Calculations with r2SCAN in VASP 6.6.1 provided the mean nearest-neighbour distance and density of the 11 crystals of space group P4/mmm that contain phosphorus collected in the following table. The column for mean atomic mass is derived from the composition of each crystal rather than from the calculations.

| crystal | mean nearest-neighbour distance (Å) | mean atomic mass (u) | density (g/cm³) |
|---|---|---|---|
| Na2Mg3P2S | 2.62 | 27 | 2.3 |
| NaMg4As2P | 2.73 | 38 | 2.7 |
| CsBe4P3 | 2.36 | 33 | 3.2 |
| ScAl2GaP4 | 2.52 | 37 | 3.6 |
| LaScP2 | 2.86 | 61 | 4.3 |
| Mg3Ag2P2S | 2.64 | 48 | 4.4 |
| CuSnPF | 2.25 | 58 | 5.6 |
| Sr2InPO6 | 2.01 | 42 | 5.6 |
| TaP4 | 2.29 | 61 | 6.1 |
| Ga5Sb4P | 2.94 | 87 | 6.6 |
| Ba2TaPO6 | 2.16 | 58 | 7.1 |

The highest density in the table belongs to Ba2TaPO6, with 7.1 g/cm³. The lowest density is that of Na2Mg3P2S, with 2.3 g/cm³. In general, the density tends to be higher where the mean atomic mass is higher. One deviation concerns LaScP2 and Sr2InPO6. The mean atomic mass is higher for LaScP2, at 61 u against 42 u, but the density of LaScP2, 4.3 g/cm³, is lower than that of Sr2InPO6, 5.6 g/cm³. Although the atoms of LaScP2 are heavier, it is the less dense of the two, because they occupy more space: a volume per atom of 23.8 Å³ against 12.3 Å³ for Sr2InPO6. Since density equals the mean atomic mass divided by the volume per atom, this larger volume accounts for the result. Taken as a group, the 3 crystals that contain magnesium reach a mean density of 3.1 g/cm³. The mean for the rest of the table is 5.3 g/cm³.